## Crystals of space group R-3m that contain boron: calculated Grüneisen parameter and transverse speed of sound

The following table gives the Grüneisen parameter and transverse speed of sound of 15 crystals of space group R-3m that contain boron, as calculated with PBEsol in VASP. The column for the mean atomic mass was determined by the formula of each compound, not by the calculations.

<table>
<tr><th>crystal</th><th>Grüneisen parameter at 300 K</th><th>transverse speed of sound (km/s)</th><th>mean atomic mass (u)</th></tr>
<tr><td>ZrHf2B6</td><td>1.4</td><td>5.09</td><td>57.01</td></tr>
<tr><td>Ta2VB6</td><td>1.8</td><td>4.67</td><td>53.08</td></tr>
<tr><td>Hf2VB6</td><td>1.4</td><td>4.99</td><td>52.53</td></tr>
<tr><td>Ta2AlB6</td><td>1.8</td><td>4.28</td><td>50.42</td></tr>
<tr><td>TaV2B6</td><td>1.6</td><td>5.45</td><td>38.63</td></tr>
<tr><td>HfTi2B6</td><td>1.3</td><td>6.08</td><td>37.68</td></tr>
<tr><td>TiMo2B6</td><td>1.6</td><td>5.42</td><td>33.85</td></tr>
<tr><td>TaAl2B6</td><td>1.8</td><td>4.79</td><td>33.31</td></tr>
<tr><td>Zr2VB6</td><td>1.4</td><td>6.20</td><td>33.14</td></tr>
<tr><td>Zr2AlB6</td><td>1.5</td><td>6.07</td><td>30.48</td></tr>
<tr><td>NbV2B6</td><td>1.6</td><td>6.34</td><td>28.85</td></tr>
<tr><td>Ti2MoB6</td><td>1.5</td><td>6.66</td><td>28.50</td></tr>
<tr><td>Sc2ZrB6</td><td>1.3</td><td>6.94</td><td>27.33</td></tr>
<tr><td>Ti2VB6</td><td>1.3</td><td>7.36</td><td>23.50</td></tr>
<tr><td>YMg2B6</td><td>1.3</td><td>6.02</td><td>22.49</td></tr>
</table>

A tendency was apparent for the transverse speed of sound to be lower in crystals whose mean atomic mass was higher. An exception to this tendency was NbV2B6: its mean atomic mass was higher than that of YMg2B6 (28.85 u against 22.49 u), yet its transverse speed of sound was higher (6.34 km/s against 6.02 km/s). A further exception was ZrHf2B6, which had a higher mean atomic mass than Ta2AlB6 (57.01 u against 50.42 u), yet its transverse speed of sound of 5.09 km/s was higher than that of Ta2AlB6, at 4.28 km/s.